### Results for point defects in crystals that contain thorium: defect formation energy and gap between filled and empty levels

Below are defect formation energy and gap between filled and empty levels of 10 point defects in crystals that contain thorium, all computed with r2SCAN using VASP 6.6.1.

| crystal | crystal structure | defect | defect formation energy (eV) | gap between filled and empty levels (eV) |
|---|---|---|---|---|
| ThCs2Cl6 | P-3m1 | Cl interstitial, cell of 28 atoms | 1.3 | 0.00 |
| Th2SiGeO8 | I-4m2 | O interstitial, cell of 49 atoms | 1.4 | 4.95 |
| ThRbCuS3 | Cmcm | H interstitial, cell of 37 atoms | 1.9 | 0.92 |
| ThSO | P4/nmm | Cu interstitial, cell of 25 atoms | 2.2 | 0.00 |
| ThCl4 | I4_1/amd | Cl vacancy, cell of 29 atoms | 3.9 | 0.33 |
| ThHf2O6 | P-31m | Hf interstitial, cell of 28 atoms | 4.0 | 0.48 |
| ThSeO | P4/nmm | Se vacancy, cell of 23 atoms | 4.3 | 0.00 |
| Th2SeN2 | I4/mmm | Se vacancy, cell of 24 atoms | 4.8 | 0.65 |
| ThNa2F6 | P-62m | Na vacancy, cell of 26 atoms | 7.2 | 0.00 |
| ThSiO4 | I4_1/amd | Th vacancy, cell of 35 atoms | 20.2 | 0.30 |

The defect formation energy and the gap between filled and empty levels show no clear relation in this table. Defect energies are for neutral defects, with atoms exchanged with the pure elements.